### Band gap and lattice parameter c of crystals of space group Cmcm that contain oxygen

The table lists the band gap and lattice parameter c of 9 crystals of space group Cmcm that contain oxygen, calculated with LDA in GPAW. The mean atomic mass follows from the formula alone and does not come from the calculations.

```
crystal    mean atomic mass (u)  band gap (eV)  c (Å)
Li4GeO4                      18            4.3  6.017
Li4GeS2O2                    22            1.7  6.246
VMnO4                        28            0.0  5.638
VInO4                        38            3.2  6.546
Y3NbO7                       43            2.9  7.338
LiTaO3                       47            3.7  5.582
La3NbO7                      57            2.9  7.662
WO3                          58            0.6  7.037
ReBiO4                       77            0.0  5.448
```

The lattice parameter c ranges from 5.448 Å for ReBiO4 to 7.662 Å for La3NbO7. There is no obvious connection here between the lattice parameter c and the band gap. The lattice parameter c does not settle the band gap, as VMnO4 and LiTaO3 show. Their lattice parameter c is close (5.638 Å against 5.582 Å), while their band gap is 0.0 eV against 3.7 eV.